A table of substitution energy, change in volume per atom and maximum gap near the Fermi level for lead-doped crystals

The table below lists the substitution energy, change in volume per atom and maximum gap near the Fermi level of 6 lead-doped crystals, all calculated with PBEsol in VASP.

| crystal | crystal structure | defect | substitution energy (eV) | change in volume (%) | max. gap near the Fermi level (eV) |
|---|---|---|---|---|---|
| Ag2O | Cmme | Pb-doped, +1.6% biaxial strain in the (110) plane, cell of 24 atoms | -0.391 | 3.0 | 0.549 |
| TlCl | rock salt | Pb-doped, cell of 32 atoms | 1.178 | -0.6 | 1.899 |
| InAlN2 | I-42d | Pb-doped, +1.2% biaxial strain in the (001) plane, cell of 32 atoms | 2.099 | 1.1 | 0.893 |
| Sc2InN3 | Amm2 | Pb-doped, cell of 24 atoms | 2.266 | 2.2 | 0.352 |
| ScGaIn2O6 | R3 | Pb-doped, cell of 40 atoms | 3.312 | 3.3 | 1.431 |
| AlGa2N3 | Cmc2_1 | Pb-doped, cell of 24 atoms | 6.327 | 5.8 | 1.361 |

As far as this table goes, substitution energy and maximum gap near the Fermi level appear unrelated. Pb-doped Sc2InN3 has the smallest maximum gap near the Fermi level in the set, 0.352 eV, while that of Pb-doped TlCl is the largest, at 1.899 eV. These are neutral defects. Their energies are calculated for atoms exchanged with the pure elements.